Formation energy, band gap and volume per atom of crystals that contain sodium

All of the numbers in the following table come from calculations with PBE, run in VASP. They give the formation energy, band gap and volume per atom of 15 crystals that contain sodium.

| crystal | formation energy (eV/atom) | band gap (eV) | volume per atom (Å³) |
|---|---|---|---|
| Na3NbH6O7 (R3) | -1.61 | 4.5 | 10.307 |
| NaAlGaAgO4 (P-3m1) | -1.74 | 0.4 | 12.030 |
| NaSc2CuO4 (C2/m) | -2.53 | 2.7 | 12.931 |
| NaLiSc4Au2O8 (P-1) | -2.53 | 2.6 | 13.992 |
| Na5Ag3O4 (I4/mmm) | -0.85 | 0.4 | 16.448 |
| BaNaCuO2 (C2/c) | -1.53 | 1.7 | 18.306 |
| Na2LiGa3Se3S3 (P31c) | -0.76 | 1.0 | 20.074 |
| NaLiTa2S6 (R3) | -0.94 | 1.0 | 20.632 |
| Na6BiN (P-6m2) | 0.08 | 0.0 | 25.124 |
| K2NaAlAsP (Ima2) | -0.57 | 1.2 | 26.929 |
| Na3LiBrCl3 (Ima2) | -1.73 | 4.3 | 29.119 |
| NaLiTe2 (P6_3/mmc) | -0.67 | 0.0 | 29.835 |
| KNa2Te3 (P-62m) | -0.73 | 0.0 | 36.409 |
| NaSb (P6_3/mmc) | 0.30 | 0.0 | 37.542 |
| Na2PdI6 (I4/mmm) | -0.66 | 0.0 | 37.638 |

If we sort the table by volume per atom, Na2PdI6 comes out on top with 37.638 Å³, and Na3NbH6O7 sits at the bottom with 10.307 Å³. The volume per atom and the formation energy generally go up together here: where the volume per atom is larger, the formation energy is usually higher too. Not every pair follows the trend, however. Na3LiBrCl3 has a larger volume per atom than Na5Ag3O4, with 29.119 Å³ compared with 16.448 Å³, but its formation energy of -1.73 eV/atom is lower than the -0.85 eV/atom of Na5Ag3O4. Among the crystals listed, 6 contain oxygen. Their volume per atom averages 14.002 Å³, compared with 29.256 Å³ for the others.

With PBE, the calculated band gaps are usually somewhat below the measured ones.